**Calculated density and volume per atom, crystals of space group P-6m2**

Runs in CP2K with PBE gave the density and volume per atom of the 8 crystals of space group P-6m2 listed in the table. Mean atomic masses were taken from the formulas, not from the calculations.

```
crystal	mean atomic mass (u)	density (g/cm³)	volume per atom (Å³)
HfV5N6	43.10	7.8	9.140
LaNi4Cu	72.87	8.2	14.827
NbVN2	42.97	7.3	9.802
ZrMoN2	53.80	8.0	11.216
Nb2CO	53.46	7.7	11.507
Mn3Pt2W3	138.31	16.3	14.114
Lu2AlAs3	100.28	7.5	22.328
Mn2TeS	67.38	5.6	20.159
```

In most cases, a crystal with a higher mean atomic mass also showed a larger volume per atom. Against this tendency, the volume per atom of Mn3Pt2W3 (14.114 Å³) was smaller than that of Mn2TeS (20.159 Å³), even though Mn3Pt2W3 had the higher mean atomic mass (138.31 u against 67.38 u).

With PBE, calculated volumes usually came out a little large and the densities correspondingly a little low.